### Elastic constant C12 and net spin moment per atom of crystals that contain copper

The elastic constant C12 and net spin moment per atom given here for 8 crystals that contain copper come from PBEsol calculations in the unnamed code. Some of these crystals exist only on paper, and calculations of this kind do not show whether all of them can be made.

| crystal | C12 (GPa) | net moment per atom (μB) |
|---|---|---|
| GdCu (CsCl type) | 54.59 | 3.57 |
| Mn6AlCuC2 (P4/mmm) | 82.59 | 1.01 |
| FeCu3Se4 (P-43m) | 22.31 | 0.38 |
| Cu6SiO8 (F-43m) | 37.56 | 0.33 |
| Ti4Al3CoCu8 (P4/mmm) | 117.99 | 0.22 |
| CdCu3SiSnO8 (R3m) | 133.16 | 0.21 |
| Al2CuO4 (spinel) | 182.25 | 0.14 |
| Ni2CuO4 (spinel) | 190.19 | 0.11 |

Where the elastic constant C12 is higher, the net spin moment per atom is mostly smaller. GdCu and FeCu3Se4 run against the tendency. GdCu has the higher elastic constant C12, 54.59 GPa against 22.31 GPa, yet the larger net spin moment per atom, 3.57 μB against 0.38 μB.